# Summary of change in volume per atom and distance to the site's neighbours for point defects in crystals that contain tungsten

Below are the change in volume per atom and distance to the site's neighbours of 15 point defects in crystals that contain tungsten. All values were calculated with MACE-MPA-0 in MACE 0.3.16.

```
crystal   crystal structure                                            defect  change in volume (%)  mean distance to neighbours (Å)
TaW2N3                 Amm2  16.7% C, −1.5% biaxial strain in the (100) plane                −0.062                            2.162
TiWCN                  P3m1                                          11.1% Zr                 1.569                            2.260
WMoN2                  P3m1                        Ti-doped, cell of 36 atoms                −0.220                            1.970
HfW2            cubic Laves                        Mo-doped, cell of 24 atoms                −0.208                            2.689
TaWN2                Pmc2_1                                           6.25% C                 0.317                            2.208
Ni3W2Si            P6_3/mmc                                          8.33% Nb                 0.476                            2.809
WB2                P6_3/mmc                                           3.12% C                −0.586                            1.684
W2Mo3Si3               Ibam                        Al-doped, cell of 32 atoms                 0.479                            2.587
ZnWO4                  P2/c                        Cu-doped, cell of 24 atoms                −0.249                            2.122
ZrWN2                 P-6m2                        Mo-doped, cell of 32 atoms                 1.241                            2.480
W2Mo                 I4/mmm                        Ta-doped, cell of 27 atoms                 0.529                            2.766
WSiGe                  I4mm                        In-doped, cell of 27 atoms                 1.533                            2.761
NbWCN                  P3m1                                          16.7% Ti                −0.817                            2.206
WSi2                 P6_222                        Al-doped, cell of 27 atoms                 0.541                            2.637
Al10WMo                P312                        Sn-doped, cell of 36 atoms                 1.341                            2.837
```

A larger change in volume per atom tended to go with a larger distance to the site's neighbours. One exception was TiWCN with 11.1% Zr: its change in volume per atom was larger than that of Ni3W2Si with 8.33% Nb (1.569 % against 0.476 %), yet its distance to the site's neighbours was smaller (2.260 Å against 2.809 Å). The mean distance to the site's neighbours was 2.699 Å for the 4 crystals that contain silicon, against 2.308 Å for the rest. For distance to the site's neighbours, the extremes were Sn-doped Al10WMo at 2.837 Å and WB2 with 3.12% C at 1.684 Å.